For 12 films that contain cobalt, the work function and net spin moment per atom were calculated with LDA in SIESTA 5.4.2 and collected in the table below. The crystal structures had been relaxed beforehand with PBEsol.

| crystal | crystal structure | film | work function (eV) | net moment per atom (μB) |
|---|---|---|---|---|
| FeCo(110) | CsCl type | 6.0 Å | 4.9 | 2.20 |
| CoNi(11-20) | R-3m | 6.1 Å | 4.6 | 1.19 |
| CoRh(11-20) | WC type | 7.9 Å | 4.5 | 1.18 |
| Co4Pd3(100) | – | 10 Å, Pd at the surface | 4.8 | 1.15 |
| CoPd(100) | Pmmn | 7.9 Å | 4.6 | 1.12 |
| FeCoB(110) | Fmmm | 7.1 Å | 4.6 | 0.98 |
| CoNi3(0001) | P6_3/mmc | 4.0 Å | 5.3 | 0.92 |
| CoNiRh2(001) | – | 8 Å, Ni at the surface | 5.0 | 0.85 |
| Fe2Co3Pt15(111) | – | 11 Å, Fe at the surface | 5.6 | 0.80 |
| CoPtRh2(001) | – | 8 Å, Pt at the surface | 5.5 | 0.65 |
| Co2NiMo2(110) | I4/mmm | 5.5 Å | 4.6 | 0.56 |
| TiCo2Sn(110) | Heusler | 4.2 Å | 4.0 | 0.00 |

The work function ranged from 4.0 eV for TiCo2Sn(110) to 5.6 eV for Fe2Co3Pt15(111). Between the work function and the net spin moment per atom, the table revealed no consistent tendency.